**Crystals of space group P3m1 that contain nitrogen: elastic constant C12, formation energy and elastic constant C44**

Calculations with PET-OMAD-S in UPET provided the elastic constant C12, formation energy and elastic constant C44 for the 10 crystals of space group P3m1 that contain nitrogen in the following table.

| crystal | C12 (GPa) | formation energy (eV/atom) | C44 (GPa) |
|---|---|---|---|
| In3SbPN | 51.73 | 0.1399 | 19 |
| Ga3In3As2N4 | 82.82 | -0.0548 | 41 |
| Ga3In2AsN6 | 141.72 | -0.0696 | 51 |
| MgSiN2 | 112.06 | -0.9557 | 65 |
| Y3AlN4 | 127.04 | -1.4653 | 67 |
| TiTaCN | 111.28 | -0.9519 | 141 |
| AlB5N6 | 150.45 | -1.1647 | 152 |
| TaNb4CN4 | 167.90 | -1.1596 | 164 |
| TiNb2CN2 | 156.37 | -1.2157 | 172 |
| Hf2NbC2N | 133.74 | -1.1906 | 193 |

Of all entries, TaNb4CN4 has the highest elastic constant C12 (167.90 GPa) and In3SbPN the lowest (51.73 GPa). There is a tendency for the elastic constant C44 to be higher where the elastic constant C12 is higher. For Ga3In2AsN6 and TiTaCN, the tendency is reversed. Although Ga3In2AsN6 has the higher elastic constant C12 (141.72 GPa against 111.28 GPa), its elastic constant C44 of 51 GPa is lower than that of TiTaCN, 141 GPa. A close match in elastic constant C12 does not mean a close match in elastic constant C44: MgSiN2 and TiTaCN have 112.06 GPa and 111.28 GPa, but 65 GPa and 141 GPa.